# Mean nearest-neighbour distance and minimum direct gap of crystals of three elements

This table gives calculated values of the mean nearest-neighbour distance and minimum direct gap for 8 crystals of three elements, obtained with PBE in Quantum ESPRESSO 7.5. The mean atomic masses are determined by the formulas, not by the calculations.

```
crystal            mean nearest-neighbour distance (Å)  mean atomic mass (u)  minimum direct gap (eV)
CsAgF2 (P4/mmm)                                 2.7801                    70                      1.9
TaTl3Se4 (I-43m)                                2.7446                   139                      2.3
Ba3Zr2O7 (I4/mmm)                               2.2784                    59                      3.3
CuSbF4 (R-3m)                                   2.2686                    44                      1.0
Sc7InN8 (R-3m)                                  2.2609                    34                      1.1
Sc2GaN3 (I4/mmm)                                2.1718                    34                      0.5
CaZnO2 (Cmmm)                                   2.0639                    34                      2.0
SiGeO4 (P-3m1)                                  1.6615                    27                      3.6
```

The mean nearest-neighbour distance ranges from 1.6615 Å for SiGeO4 to 2.7801 Å for CsAgF2. Crystals with a larger mean nearest-neighbour distance tend to have a higher mean atomic mass. CsAgF2 and TaTl3Se4 run against this tendency. Although the mean nearest-neighbour distance of CsAgF2 is larger, 2.7801 Å as against 2.7446 Å, its mean atomic mass (70 u) is lower than that of TaTl3Se4 (139 u).